# Calculated Poisson's ratio and maximum zone-centre phonon frequency without LO shift of crystals of four elements

For 11 crystals of four elements, the Poisson's ratio and maximum zone-centre phonon frequency without LO shift were calculated in UPET with PET-OMat-S+D3(BJ), and the table collects the results.

```json
[
  {"crystal": "CsRbPb2Cl6", "structure": "Pmn2_1", "Poisson's ratio": 0.3018, "max. phonon at Γ, no LO shift (cm⁻¹)": 216.83},
  {"crystal": "GaInBiAs", "structure": "R3m", "Poisson's ratio": 0.2904, "max. phonon at Γ, no LO shift (cm⁻¹)": 234.60},
  {"crystal": "LiInBi8Te14", "structure": "P2/m", "Poisson's ratio": 0.3003, "max. phonon at Γ, no LO shift (cm⁻¹)": 241.05},
  {"crystal": "Ga4TeSe2S", "structure": "R3m", "Poisson's ratio": 0.2435, "max. phonon at Γ, no LO shift (cm⁻¹)": 306.00},
  {"crystal": "HfSnSe2S2", "structure": "P2/m", "Poisson's ratio": 0.2556, "max. phonon at Γ, no LO shift (cm⁻¹)": 307.23},
  {"crystal": "TiSn3Se5S3", "structure": "Pm", "Poisson's ratio": 0.2753, "max. phonon at Γ, no LO shift (cm⁻¹)": 315.22},
  {"crystal": "Li2CdSnS4", "structure": "I-42m", "Poisson's ratio": 0.3305, "max. phonon at Γ, no LO shift (cm⁻¹)": 402.05},
  {"crystal": "Al4TeSe2S", "structure": "P3m1", "Poisson's ratio": 0.2627, "max. phonon at Γ, no LO shift (cm⁻¹)": 452.68},
  {"crystal": "YAlGa2N4", "structure": "I-4", "Poisson's ratio": 0.3321, "max. phonon at Γ, no LO shift (cm⁻¹)": 640.47},
  {"crystal": "Li2ZrWO6", "structure": "R3", "Poisson's ratio": 0.2392, "max. phonon at Γ, no LO shift (cm⁻¹)": 865.61},
  {"crystal": "HfTi2VO8", "structure": "Cm", "Poisson's ratio": 0.3602, "max. phonon at Γ, no LO shift (cm⁻¹)": 868.31}
]
```

The lowest Poisson's ratio in the table belonged to Li2ZrWO6 (0.2392), the highest to HfTi2VO8 (0.3602). No clear relation between Poisson's ratio and maximum zone-centre phonon frequency without LO shift showed up in this table.